Listed below are 10 crystals of space group Cm with their shear modulus, density and minimum optical phonon frequency. These are calculated values, obtained with MACE-MPA-0 in MACE.

| crystal | shear modulus (GPa) | density (g/cm³) | min. optical phonon at Γ (cm⁻¹) |
|---|---|---|---|
| AlGa2InBi3As | 14.97 | 6.4 | 33 |
| ZnCuO2 | 22.69 | 5.5 | 65 |
| CaZn5O6 | 28.83 | 4.8 | 75 |
| Cd4B3SbO10 | 31.33 | 5.5 | 53 |
| La3Al2Ga2Cl | 38.29 | 5.4 | 74 |
| TiNb2MoC2 | 62.14 | 7.4 | 134 |
| Co5Pd3Si8 | 69.96 | 6.8 | 58 |
| ScAl3Ga2N6 | 91.67 | 4.2 | 167 |
| NbReSi2Ge2 | 113.40 | 9.2 | 100 |
| W2MoSi4Ge2 | 167.61 | 9.5 | 110 |

At 167.61 GPa, the shear modulus of W2MoSi4Ge2 is the highest in the table. That of AlGa2InBi3As, at 14.97 GPa, is the lowest. The shear modulus and the minimum optical phonon frequency tend to rise together: crystals with a higher shear modulus mostly show a higher minimum optical phonon frequency. For Co5Pd3Si8 and CaZn5O6 the tendency is reversed. The shear modulus is 69.96 GPa for Co5Pd3Si8 and 28.83 GPa for CaZn5O6, while the minimum optical phonon frequency is 58 cm⁻¹ and 75 cm⁻¹, so that the minimum optical phonon frequency of Co5Pd3Si8 is lower despite its higher shear modulus.